Distance to the site's neighbours and density of states near the Fermi level for point defects in crystals that contain tantalum

This table holds 16 point defects in crystals that contain tantalum. Its columns give the distance to the site's neighbours and density of states near the Fermi level. All values came from r2SCAN calculations in VASP 6.6.1.

| crystal | crystal structure | defect | mean distance to neighbours (Å) | DOS within 0.4 eV of the Fermi level (states/eV per atom) |
|---|---|---|---|---|
| TiTaAlC | P-3m1 | Hf-doped, cell of 32 atoms | 2.204 | 0.307 |
| Ta2VN3 | P-6 | 25% Hf | 2.183 | 0.182 |
| Ta4NbN5 | Amm2 | 20% O | 2.274 | 0.243 |
| Zr3Ta2C5 | R-3m | 20% N | 2.324 | 0.254 |
| TaW3Si8 | P4/mmm | Mo-doped, cell of 24 atoms | 2.634 | 0.212 |
| TaSi4C5 | P3m1 | As-doped, cell of 40 atoms | 2.300 | 0.156 |
| TaNbP2 | Cm | Te-doped, cell of 36 atoms | 2.673 | 0.239 |
| TaWN2 | P-6m2 | 5.56% O | 2.300 | 0.371 |
| TaIrSi | Pnma | 12.5% Ga | 2.617 | 0.311 |
| TaP | WC type | 25% Te, −1.2% biaxial strain in the (0001) plane | 2.658 | 0.320 |
| HfTaSi | Fmmm | 25% Nb | 3.083 | 0.500 |
| TiTa3W2N6 | P3m1 | 16.7% P | 2.420 | 0.302 |
| TaSnS4 | – | Bi-doped, sheet, cell of 36 atoms | 2.768 | 0.242 |
| Ta2NbN3 | P-62m | Bi-doped, cell of 36 atoms | 2.380 | 0.137 |
| HfTaNb2C4 | Cmmm | 12.5% O | 2.355 | 0.270 |
| TaNb3As2P2 | Pmm2 | 25% S | 2.550 | 0.299 |

Knowing the density of states near the Fermi level did not help to predict the distance to the site's neighbours here. The two were not clearly related. Compare Ta4NbN5 with 20% O with Bi-doped TaSnS4. Their density of states near the Fermi level values were close, 0.243 states/eV per atom and 0.242 states/eV per atom. Their distance to the site's neighbours values, 2.274 Å and 2.768 Å, were clearly apart.